Here I collect 9 crystals of space group P1 and give their formation energy, band gap and net spin moment per atom, each calculated with PBE using VASP.

```
crystal      formation energy (eV/atom)  band gap (eV)  net moment per atom (μB)
Na3LiFe4Se8                       -0.57           0.49                       0.0
ZnNiO2                            -0.93           0.29                       0.0
MgCr2P2O10                        -2.19           0.21                       0.3
Na3LiFe4O8                        -1.57           1.47                       0.0
Fe2NiPdPt2                        -0.13           0.00                       1.3
Na3LiFe4S8                        -0.70           0.54                       0.0
Fe4Ni3PdPt4                       -0.14           0.00                       1.3
TaVTeSe7                          -0.41           0.00                       0.0
Co2NiCu3Ir2                        0.12           0.00                       0.5
```

For Na3LiFe4O8 1.47 eV, Na3LiFe4S8 0.54 eV, Na3LiFe4Se8 0.49 eV, where one element is replaced by the next heavier member of its group, the band gap goes down every time. On the whole, the band gap is smaller where the formation energy is higher, though not in every case. Na3LiFe4S8 and MgCr2P2O10 go against this: with -0.70 eV/atom against -2.19 eV/atom, Na3LiFe4S8 has the higher formation energy, while its band gap (0.54 eV) is larger than that of MgCr2P2O10 (0.21 eV). Averaged over the 3 crystals that contain sodium, the band gap is 0.83 eV, compared with 0.08 eV for the remaining crystals.

I should add that such calculations leave open whether each of these crystals can be made. Some of them exist only on paper.